So far I have finished 10 crystals of space group P2/m that contain ruthenium. The table shows their lattice parameter b and density, all calculated with PBE in SIESTA.

```
crystal     b (Å)  density (g/cm³)
Ir2RuWO8    3.115            9.981
CoPdRu2Si8  3.859            5.460
Ru3WO8      3.063            7.748
NiPtRu2     2.691           13.858
CoPtRu2Si8  3.873            6.270
HfTiNbRuN4  3.161            9.252
CoNi2RuSi8  3.846            5.019
RhRu        2.727           12.118
HfTiRu2O8   3.123            6.799
IrRu2WO8    3.092            8.865
```

I see a general tendency for a larger lattice parameter b to go with a lower density. I note an exception in Ir2RuWO8 compared with Ru3WO8: its lattice parameter b is larger (3.115 Å versus 3.063 Å), while its density is higher (9.981 g/cm³ versus 7.748 g/cm³).